Take 14 cadmium-doped crystals that contain aluminium. Their substitution energy, distance to the site's neighbours and change in volume per atom, as listed below, were obtained from MACE-MPA-0 calculations in MACE 0.3.16.

```
crystal      crystal structure                                                               defect  substitution energy (eV)  mean distance to neighbours (Å)  change in volume (%)
AlAgHg2S4                I-42m                                           Cd-doped, cell of 40 atoms                      -0.4                            2.606                   0.5
Mg5Al3                    Amm2                                           Cd-doped, cell of 64 atoms                      -0.1                            3.095                   0.4
ScAl                      R-3m  Cd-doped, +4.5% biaxial strain in the (111) plane, cell of 32 atoms                       0.2                            3.028                   0.3
Al2Ga3InSb6               P31m                                           Cd-doped, cell of 36 atoms                       0.3                            2.837                   1.1
AlGa                      Aem2                                           Cd-doped, cell of 32 atoms                       0.4                            2.835                   0.9
Al2Cu                   I4/mcm                                           Cd-doped, cell of 24 atoms                       0.5                            3.000                   1.5
Al                         hcp                                           Cd-doped, cell of 48 atoms                       0.6                            2.923                   1.0
ZrAl3                   I4/mmm                                           Cd-doped, cell of 32 atoms                       0.8                            2.943                   1.1
AlCoCu            half-Heusler                                           Cd-doped, cell of 24 atoms                       1.2                            2.501                   2.6
AlIn3O6                     R3                                           Cd-doped, cell of 40 atoms                       1.6                            2.349                   0.5
Al5CoW2                 P4/mmm                                           Cd-doped, cell of 32 atoms                       1.7                            2.841                   2.1
AlGaFeCo                  P4mm                                           Cd-doped, cell of 32 atoms                       1.9                            2.608                   3.0
AlPt2                     Pnma                                           Cd-doped, cell of 24 atoms                       2.3                            2.793                   1.8
AlNi                 CsCl type                                           Cd-doped, cell of 32 atoms                       2.8                            2.657                   2.9
```

In the table, Cd-doped AlNi has the highest substitution energy. That value is 2.8 eV. At the other end sits Cd-doped AlAgHg2S4, with -0.4 eV. Put the change in volume per atom next to the substitution energy. Where the change in volume per atom is larger, the substitution energy is mostly higher as well. Cd-doped Al2Ga3InSb6 and Cd-doped AlIn3O6 break the pattern. The change in volume per atom of Cd-doped Al2Ga3InSb6 is larger: 1.1 % against 0.5 %. But its substitution energy is lower: 0.3 eV against 1.6 eV. The defects carry no charge. Their energies are given for exchange of atoms with the pure elements.